The table lists the band gap on the k-point mesh, volume per atom and maximum atomic spin moment of 9 crystals of space group R-3 that contain oxygen, calculated with PBE+U in VASP 6.6.1. Zero stands for any gap under 0.1 eV.

| crystal | gap on the k-point mesh (eV) | volume per atom (Å³) | max. spin moment of an atom (μB) |
|---|---|---|---|
| Sr2CoB6O12 | 3.36 | 11.1 | 2.76 |
| RbCoPO4 | 2.91 | 15.0 | 2.74 |
| KNbV2O8 | 2.64 | 17.3 | 0.00 |
| KYNi6O8 | 1.40 | 11.8 | 1.75 |
| SrMn2Bi2O8 | 0.85 | 17.8 | 3.02 |
| Rb6CoIr3O12 | 0.46 | 17.9 | 0.87 |
| VMn6AgO12 | 0.18 | 10.6 | 3.95 |
| MnCr7O12 | 0.00 | 10.1 | 4.57 |
| NaTi6Cr2O13 | 0.00 | 11.2 | 2.89 |

Rb6CoIr3O12 has the largest volume per atom (17.9 Å³) and MnCr7O12 the smallest (10.1 Å³). For most crystals in the table, a larger volume per atom corresponds to a smaller maximum atomic spin moment.

The trend is broken by SrMn2Bi2O8 and KYNi6O8. With 17.8 Å³, SrMn2Bi2O8 has a larger volume per atom than KYNi6O8 with 11.8 Å³, but the maximum atomic spin moment of SrMn2Bi2O8 (3.02 μB) is larger than that of KYNi6O8 (1.75 μB). SrMn2Bi2O8 and Rb6CoIr3O12 have nearly the same volume per atom (17.8 Å³ and 17.9 Å³) but clearly different maximum atomic spin moments (3.02 μB and 0.87 μB).